The table lists 9 crystals of the CsCl type. For each one it gives the density and lattice parameter a. All values were calculated with PBE+SOC in the unnamed plane-wave code.

```
crystal  density (g/cm³)  a (Å)
RuSi                 8.4   2.94
OsSi                14.0   2.96
CuPd                10.3   3.01
ZrOs                13.2   3.29
CaIn                 4.4   3.89
TlBr                 7.2   4.04
SrCd                 5.0   4.05
RbBr                 3.7   4.19
CsBr                 4.2   4.39
```

At the top for density stands OsSi, with 14.0 g/cm³. At the bottom stands RbBr, with 3.7 g/cm³. The density and the lattice parameter a tend to move in opposite directions. Where the density is higher, the lattice parameter a is usually smaller. ZrOs and RuSi go against the trend. The density is 13.2 g/cm³ for ZrOs and 8.4 g/cm³ for RuSi. But the lattice parameter a is 3.29 Å for ZrOs and 2.94 Å for RuSi, so it is larger for ZrOs. Group the crystals by whether they contain bromine. The 3 that do have a mean density of 5.0 g/cm³. The others have 9.2 g/cm³.